Here we give the maximum zone-centre phonon frequency without LO shift and minimum optical phonon frequency for 9 crystals of space group P4/nmm. These are calculated values, obtained with PBEsol in the unnamed code. Unlike the other columns, the mean atomic mass comes from the formula alone, not from the calculations.

| crystal | max. phonon at Γ, no LO shift (cm⁻¹) | mean atomic mass (u) | min. optical phonon at Γ (cm⁻¹) |
|---|---|---|---|
| CaZnBiF | 248.2 | 83.36 | 26 |
| PbClF | 287.3 | 87.22 | 45 |
| YAlPt2P | 370.8 | 107.40 | 56 |
| MoSiGe | 400.0 | 65.55 | 155 |
| TiPdSi | 445.5 | 60.79 | 123 |
| Gd2BiN | 495.9 | 134.37 | 44 |
| KLaZrO4 | 753.5 | 47.60 | 37 |
| LiNiBC | 1236.0 | 22.11 | -76 |
| AlNiBN | 1374.2 | 27.62 | -305 |

There is a general trend for the mean atomic mass to fall as the maximum zone-centre phonon frequency without LO shift rises, although it does not hold for every crystal. Gd2BiN goes against the trend when set beside CaZnBiF. Its maximum zone-centre phonon frequency without LO shift is higher, 495.9 cm⁻¹ against 248.2 cm⁻¹, while its mean atomic mass is higher, 134.37 u against 83.36 u. Of all the crystals in the table, AlNiBN has the highest maximum zone-centre phonon frequency without LO shift (1374.2 cm⁻¹) and CaZnBiF has the lowest maximum zone-centre phonon frequency without LO shift (248.2 cm⁻¹). The phonon frequencies below include negative numbers. These are the usual way of writing imaginary frequencies, and their presence means that this form of the structure is not stable. A calculation of this type does not establish that a crystal can be made, and several of the crystals here exist only on paper.